Computed maximum zone-centre phonon frequency without LO shift, mean nearest-neighbour distance and elastic constant C13 of crystals of three elements

The table below lists the maximum zone-centre phonon frequency without LO shift, mean nearest-neighbour distance and elastic constant C13 of 11 crystals of three elements. All values were calculated with PBE+D3(BJ) in the unnamed plane-wave code.

<table>
<tr><th>crystal</th><th>max. phonon at Γ, no LO shift (cm⁻¹)</th><th>mean nearest-neighbour distance (Å)</th><th>C13 (GPa)</th></tr>
<tr><td>Sb2TeSe (P3m1)</td><td>180.96</td><td>2.9450</td><td>31</td></tr>
<tr><td>Ga3InTe4 (P3m1)</td><td>276.79</td><td>2.6278</td><td>12</td></tr>
<tr><td>GaTlS2 (P-6m2)</td><td>321.00</td><td>2.4836</td><td>12</td></tr>
<tr><td>TiSeS (P3m1)</td><td>358.22</td><td>2.4494</td><td>15</td></tr>
<tr><td>TiPtS4 (P-3m1)</td><td>361.42</td><td>2.4059</td><td>19</td></tr>
<tr><td>VSnS4 (P-3m1)</td><td>377.57</td><td>2.4708</td><td>17</td></tr>
<tr><td>AlGaTe2 (P3m1)</td><td>388.63</td><td>2.5765</td><td>10</td></tr>
<tr><td>ZrWS4 (P-3m1)</td><td>409.59</td><td>2.4847</td><td>9</td></tr>
<tr><td>WSeS (P-6m2)</td><td>424.05</td><td>2.4617</td><td>12</td></tr>
<tr><td>CrMoS4 (P-6m2)</td><td>499.58</td><td>2.3419</td><td>11</td></tr>
<tr><td>GaCuO2 (P4mm)</td><td>512.13</td><td>1.9931</td><td>-8</td></tr>
</table>

Among these crystals, Sb2TeSe reaches the highest elastic constant C13. The crystal with the lowest elastic constant C13 is GaCuO2. On the whole, the crystals with the higher maximum zone-centre phonon frequency without LO shift are those with the lower elastic constant C13. One exception is TiPtS4. Its maximum zone-centre phonon frequency without LO shift of 361.42 cm⁻¹ exceeds the 276.79 cm⁻¹ of Ga3InTe4, but its elastic constant C13 (19 GPa) is higher than that of Ga3InTe4 (12 GPa). Averaged over the 4 crystals that contain gallium, the elastic constant C13 is 6 GPa. For the remaining crystals the mean is 16 GPa.